# Table of Poisson's ratio and volume per atom for crystals that contain rhodium

In the following table, 11 crystals that contain rhodium are compared by their Poisson's ratio and volume per atom, as calculated with LDA in GPAW 26.7.0.

```
crystal                Poisson's ratio  volume per atom (Å³)
AlRh (CsCl type)                  0.31                 12.93
VRh3 (Cu3Au type)                 0.25                 13.01
ScRhS (half-Heusler)              0.38                 16.35
HfRhAs (half-Heusler)             0.34                 17.78
Mg4AuRh3 (Im-3m)                  0.30                 14.68
NbRh (P4/mmm)                     0.34                 15.00
ScRhSe (half-Heusler)             0.36                 17.67
TiTaRh6 (Fm-3m)                   0.26                 13.73
TiRhAs (half-Heusler)             0.35                 16.16
Au3Rh (Cu3Au type)                0.43                 15.99
Al2CuRh (P4/mmm)                  0.31                 12.76
```

Values of the Poisson's ratio extend from 0.43 in the case of Au3Rh to 0.25 in the case of VRh3. A larger volume per atom tends to go with a higher Poisson's ratio, although the relation is not strict. The tendency does not hold for HfRhAs and Au3Rh: HfRhAs has the larger volume per atom of the two, 17.78 Å³ against 15.99 Å³, but its Poisson's ratio, 0.34, is lower than that of Au3Rh, 0.43. Similarly, TiTaRh6 has a larger volume per atom than Al2CuRh (13.73 Å³ and 12.76 Å³, respectively), whereas its Poisson's ratio is lower, at 0.26 against 0.31 for Al2CuRh. TiRhAs and Au3Rh have nearly the same volume per atom (16.16 Å³ and 15.99 Å³), but their Poisson's ratio differs clearly: 0.35 against 0.43.